## Crystals with the fluorite structure: density, lattice parameter a and band gap

In the table, 10 crystals with the fluorite structure are given with their density, lattice parameter a and band gap, which were obtained from HSE06 calculations in VASP. Unlike the other columns, the mean atomic mass follows directly from the formula.

| crystal | mean atomic mass (u) | density (g/cm³) | a (Å) | band gap (eV) |
|---|---|---|---|---|
| GeSn2 | 103 | 6.192 | 6.93 | 0.0 |
| BaBr2 | 99 | 4.284 | 7.72 | 5.7 |
| CdBr2 | 91 | 5.387 | 6.95 | 1.4 |
| CaBr2 | 67 | 3.639 | 7.15 | 5.1 |
| CeO2 | 57 | 7.283 | 5.39 | 3.6 |
| SnO2 | 50 | 7.755 | 5.05 | 1.8 |
| ZrO2 | 41 | 6.271 | 5.07 | 5.0 |
| CoSi2 | 38 | 5.161 | 5.29 | 0.0 |
| CaF2 | 26 | 3.157 | 5.48 | 9.3 |
| SiO2 | 20 | 4.351 | 4.51 | 3.6 |

The lattice parameter a of BaBr2, 7.72 Å, is the largest value in the table. At the other end, 4.51 Å is obtained for SiO2. Crystals with a larger lattice parameter a tend to have a higher mean atomic mass as well. CaF2 and SnO2 go against this. Although the lattice parameter a of CaF2 (5.48 Å) is larger than that of SnO2 (5.05 Å), a lower mean atomic mass is obtained for CaF2: 26 u against 50 u. For CaBr2 and GeSn2, too, the tendency does not hold. The lattice parameter a of CaBr2 is larger (7.15 Å against 6.93 Å), but a mean atomic mass of 67 u is calculated for CaBr2, which is lower than the 103 u obtained for GeSn2. Averaged over the 3 crystals that contain bromine, the lattice parameter a is 7.27 Å. For the remaining crystals, the average is 5.39 Å.